### A table of computed density of states near the Fermi level and maximum atomic spin moment for point defects in crystals that contain cobalt

We report the density of states near the Fermi level and maximum atomic spin moment of 18 point defects in crystals that contain cobalt. All values were computed with LDA in SIESTA 5.4.2. We used structures relaxed previously with PBEsol.

```
crystal      crystal structure                                            defect  DOS within 0.4 eV of the Fermi level (states/eV per atom)  max. spin moment of an atom (μB)
Co4PdPt3                  Cmmm                                          16.7% Ni                                                      1.269                             1.748
MnBe2Co                Heusler                        Ru-doped, cell of 32 atoms                                                      0.512                             2.445
Al2Co                CdI2 type                                            25% Ga                                                      0.692                             0.318
CoNiPd                   P-3m1                                            25% Zn                                                      1.243                             1.733
TaAlCo2                Heusler                        Sn-doped, cell of 32 atoms                                                      0.836                             0.643
Co3NiB2                   Cmmm                                          16.7% Pt                                                      1.057                             0.748
TiCo3               Cu3Au type                        Mo-doped, cell of 32 atoms                                                      1.285                             0.004
MnCo2Sn                Heusler                                            25% Ga                                                      0.572                             3.269
FeCoNiPt                  Pmmm                                          12.5% Pd                                                      0.913                             2.886
Fe4Co2NiPd                P4mm                                            25% Ru                                                      1.240                             2.702
Fe6Co3Ni2Pd               Cmmm                                          16.7% Ru                                                      1.207                             2.522
Co2Pd                     Immm                                            10% Ni                                                      1.121                             1.702
Ba3SrCo4O12                 Pm                                          12.5% Fe                                                      0.432                             1.859
FeCo3Ni3Pt                Pmm2                                          8.33% Ir                                                      1.234                             2.631
Co3Rh3Ru2                 P3m1                                          16.7% Zn                                                      1.262                             1.602
Co4Cu3                    P3m1                                          16.7% Ni                                                      0.950                             1.545
Co2Ir                    P-3m1  25% Ni, −0.8% biaxial strain in the (0001) plane                                                      1.201                             1.606
Fe5Co4Ni                  Cmmm                                            10% Mn                                                      0.989                             2.907
```

At 1.285 states/eV per atom, Mo-doped TiCo3 shows the highest density of states near the Fermi level of the set. Ba3SrCo4O12 with 12.5% Fe shows the lowest, with 0.432 states/eV per atom. The table gives no clear link between the density of states near the Fermi level and the maximum atomic spin moment. We separate the 5 crystals that contain palladium from the rest. Their mean density of states near the Fermi level is 1.216 states/eV per atom, against 0.918 states/eV per atom for the others. Mo-doped TiCo3 and Co3Rh3Ru2 with 16.7% Zn nearly match in density of states near the Fermi level (1.285 states/eV per atom against 1.262 states/eV per atom). In maximum atomic spin moment they differ clearly (0.004 μB against 1.602 μB).